Crystals that contain strontium: calculated effective electron mass and minimum direct gap

The table lists the effective electron mass and minimum direct gap of 9 crystals that contain strontium, calculated at the PBE level with VASP 6.6.1. All calculations were performed on structures previously relaxed at the r2SCAN level.

| crystal | structure | electron mass (mₑ) | minimum direct gap (eV) |
|---|---|---|---|
| SrSn2PbO6 | P4/mmm | 0.24 | 2.411 |
| Sr2TaInO6 | Fm-3m | 0.36 | 4.268 |
| BaSr2Hf3O9 | P-3m1 | 0.48 | 3.958 |
| BaSr2Zr3O9 | P-3m1 | 0.50 | 3.508 |
| BaSr2Ti3O9 | P-3m1 | 0.58 | 2.053 |
| Sr2WTeO8 | I-4 | 1.00 | 3.132 |
| Sr2HfTiO6 | Amm2 | 1.92 | 2.861 |
| Sr2VInO6 | Fm-3m | 2.15 | 1.724 |
| SrAu2O4 | I4_1/a | 2.31 | 1.637 |

Crystals with a larger minimum direct gap tend to have a smaller effective electron mass. This tendency is not without exceptions. Although BaSr2Zr3O9 has the larger minimum direct gap (3.508 eV against 2.411 eV for SrSn2PbO6), its effective electron mass of 0.50 mₑ is larger than that of SrSn2PbO6, 0.24 mₑ. Likewise, Sr2HfTiO6 does not follow the trend when compared with BaSr2Ti3O9: its minimum direct gap is larger (2.861 eV against 2.053 eV), whereas its effective electron mass, at 1.92 mₑ, is larger than the 0.58 mₑ of BaSr2Ti3O9.